Bulk modulus and volume per atom of crystals of two elements

Listed below are 9 crystals of two elements together with their bulk modulus and volume per atom. These quantities were computed at the PET-OMat-S level, and UPET 0.3.1 was used for all calculations.

```
crystal  structure  bulk modulus (GPa)  volume per atom (Å³)
LaAs     rock salt                62.5                  29.7
Ni5Te8       P-3m1                60.1                  21.6
In2Pt       I4/mcm                89.9                  21.1
ZrAg          R-3m                83.9                  20.2
Ga4W          Immm               108.4                  17.5
Pt3N        P6_322               216.6                  14.0
Al3Co2        R-3m               125.8                  13.1
Ni7Si4       P-6m2               190.9                  11.5
Be12Pt      I4/mmm               131.5                   8.4
```

The bulk modulus ranges from 60.1 GPa for Ni5Te8 to 216.6 GPa for Pt3N. On the whole, crystals with a larger volume per atom are found to have a lower bulk modulus. This tendency does not hold for Pt3N and Be12Pt. Although Pt3N has the larger volume per atom of the two (14.0 Å³ against 8.4 Å³), its bulk modulus, 216.6 GPa, is higher than that of Be12Pt, 131.5 GPa.